Calculated band gaps of crystals of three elements

Calculations with PBEsol+U, run in Quantum ESPRESSO 7.5, supply the band gaps of the 11 crystals of three elements in the table. The crystal structures rest on a relaxation with PBEsol, carried out before the present calculations. The mean atomic mass does not come from the calculations but follows directly from the formula.

| crystal | structure | band gap (eV) | mean atomic mass (u) |
|---|---|---|---|
| ZrHf3O8 | I-42m | 4.5 | 63 |
| SiGeO4 | F-43m | 4.3 | 27 |
| SnSiO4 | F-43m | 3.0 | 35 |
| MgSnO3 | R-3 | 2.7 | 38 |
| BaTiO3 | R3m | 2.5 | 47 |
| Cd3Br4F2 | I4/mmm | 1.7 | 77 |
| Zn4TeS3 | P-43m | 1.3 | 61 |
| CaIn2Te4 | I-4 | 1.1 | 111 |
| Zn2TeS | P-4m2 | 1.0 | 73 |
| ZnIn2Te4 | I-4 | 0.9 | 115 |
| ZnCdTe2 | P3m1 | 0.8 | 108 |

The table shows a tendency for the mean atomic mass to decrease as the band gap increases. Compare ZrHf3O8 with MgSnO3: the band gap of ZrHf3O8, 4.5 eV, exceeds that of MgSnO3, 2.7 eV, yet the mean atomic mass of ZrHf3O8, 63 u, is higher than the 38 u of MgSnO3.

Averaged over the 5 crystals that contain oxygen, the band gap comes to 3.4 eV, compared with 1.1 eV for the rest. At the top of the range in band gap stands ZrHf3O8 with 4.5 eV. At the bottom stands ZnCdTe2 with 0.8 eV.